Calculated density of states near the Fermi level and Fermi velocity of crystals of three elements

The following 6 crystals of three elements are listed with their density of states near the Fermi level and Fermi velocity, as calculated with LDA in the program FLEUR MaX-R8.1. All structures used here had previously been relaxed with r2SCAN+rVV10.

```
crystal,DOS within 0.2 eV of the Fermi level (states/eV per atom),mean Fermi velocity (×10⁵ m/s)
SnBiBr (P3m1),0.436,7.793
Ge2PbC (P3m1),0.483,6.836
CdPbSe2 (P4mm),0.170,5.901
ZnSiN2 (P-6m2),0.277,5.172
SnSbBr (P3m1),0.363,3.093
InBN2 (P3m1),0.606,2.903
```

Among these crystals, the Fermi velocity is highest for SnBiBr and lowest for InBN2, at 7.793 ×10⁵ m/s and 2.903 ×10⁵ m/s respectively. Knowing the Fermi velocity of a crystal in this table says little about its density of states near the Fermi level.